Films with (110) faces and their calculated electron affinity and ionisation energy

The table below lists the electron affinity and ionisation energy of 10 films with (110) faces, calculated with revPBE in Quantum ESPRESSO. Structural relaxation was carried out separately, with PBEsol, prior to these calculations.

```
crystal        crystal structure                     film  electron affinity (eV)  ionisation energy (eV)
YVO4(110)               I4_1/amd                   10.1 Å                   4.589                    7.42
LaTaO4(110)                 C2/m                    7.7 Å                   1.697                    6.02
BP(110)              zinc blende                   11.2 Å                   5.208                    5.47
AlN(110)                       –  11 Å, Al at the surface                   2.786                    5.44
ZnCdTeS(110)                   –    9 Å, S at the surface                   4.218                    5.40
ZnCdTeSe(110)                  –   9 Å, Se at the surface                   3.971                    5.35
CdTe(110)            zinc blende                   11.6 Å                   3.669                    5.11
SiGe(110)            zinc blende          3.9 Å, H-capped                   2.719                    4.94
Al5In2N7(110)                  –  11 Å, In at the surface                   3.885                    4.36
NbP(110)                  I4_1md                    8.2 Å                   3.772                    3.80
```

At the upper end of the ionisation energy values is YVO4(110) with 7.42 eV. At the lower end is NbP(110) with 3.80 eV. Comparing the ionisation energy with the electron affinity across the table, no consistent relation emerges. With ionisation energies of 5.44 eV and 5.40 eV, AlN(110) and ZnCdTeS(110) hardly differ in this respect, whereas their electron affinities of 2.786 eV and 4.218 eV do.